How crystals that contain silicon compare in formation energy and effective hole mass

For 8 crystals that contain silicon, we calculated the formation energy and effective hole mass with PW91, using SIESTA, and gathered the results in the table.

\begin{tabular}{lrr}
\hline
crystal & formation energy (eV/atom) & hole mass (mₑ) \\
\hline
ScInSi2O7 (C2) & -2.84 & 2.4 \\
Si3SnO8 (C2) & -2.36 & 3.2 \\
Li4SiGeO6 (Cm) & -2.23 & 2.7 \\
Si2GeCO8 (C2) & -1.87 & 2.4 \\
Ti2Pt2SiGe (P-4m2) & -0.90 & 0.7 \\
HfNiSi (half-Heusler) & -0.80 & 0.7 \\
Si9Ge (I-4m2) & 0.01 & 0.2 \\
Si2SnC3 (P3m1) & 0.27 & 0.5 \\
\hline
\end{tabular}

Look down the table and a trend appears: crystals whose effective hole mass is larger usually have a formation energy that is lower. The trend does not hold for Li4SiGeO6 and ScInSi2O7. With 2.7 mₑ against 2.4 mₑ, Li4SiGeO6 is the one whose effective hole mass is larger, but its formation energy is higher (-2.23 eV/atom against -2.84 eV/atom).